This table holds band gap, formation energy and density of 6 crystals of four elements. None of it is measured. I calculated everything with r2SCAN in VASP.

| crystal | structure | band gap (eV) | formation energy (eV/atom) | density (g/cm³) |
|---|---|---|---|---|
| KLuZr2O6 | Pmm2 | 4.22 | -3.4210 | 5.6 |
| BaZrGa2O6 | P4/mmm | 1.92 | -2.4977 | 6.8 |
| Hf8Al4CN3 | P-3m1 | 0.00 | -1.1176 | 10.5 |
| BaSrSn2Se6 | Imm2 | 0.00 | -1.0730 | 5.3 |
| NbWCN | Pmma | 0.00 | -0.5252 | 11.9 |
| Al8Bi3Sb3P2 | P3m1 | 0.00 | -0.1919 | 4.7 |

Al8Bi3Sb3P2 has the highest formation energy in the table, -0.1919 eV/atom. KLuZr2O6 has the lowest, -3.4210 eV/atom. Where the band gap is larger, the formation energy is mostly lower.